In this exercise we work with 11 crystals that contain platinum, whose density of states near the Fermi level and formation energy were computed at the PBEsol level in GPAW. Keep in mind that the mean atomic mass follows from the formula alone.

| crystal | structure | DOS within 0.2 eV of the Fermi level (states/eV per atom) | mean atomic mass (u) | formation energy (eV/atom) |
|---|---|---|---|---|
| Ag2Pt2WMo3 | Pmm2 | 0.56 | 134.70 | 0.113 |
| PtRh3 | Imm2 | 1.83 | 125.95 | 0.057 |
| ZnPtAs2 | R3m | 0.49 | 102.58 | 0.028 |
| PtRhMo2 | P3m1 | 1.09 | 122.47 | 0.010 |
| Ag3Pt3Si2 | Pmmm | 0.52 | 120.63 | -0.101 |
| Fe2Ni2PdPt3 | Pmm2 | 0.89 | 115.09 | -0.139 |
| ZnCuPt2 | Heusler | 0.17 | 129.77 | -0.361 |
| Al3CuPt4 | P3m1 | 0.39 | 115.60 | -0.552 |
| Pt4SiGe | C2/m | 0.25 | 146.84 | -0.563 |
| MgPt | CsCl type | 0.48 | 109.69 | -0.780 |
| ZrPtSi2 | Pmn2_1 | 0.28 | 85.62 | -0.788 |

At the top of the range stands Ag2Pt2WMo3, with a formation energy of 0.113 eV/atom. At the bottom stands ZrPtSi2, with -0.788 eV/atom. If the rows are compared pairwise, the one with the higher density of states near the Fermi level usually also has the higher formation energy. Against the tendency, Fe2Ni2PdPt3 combines a higher density of states near the Fermi level than ZnPtAs2 (0.89 states/eV per atom against 0.49 states/eV per atom) with a formation energy that is lower (-0.139 eV/atom against 0.028 eV/atom).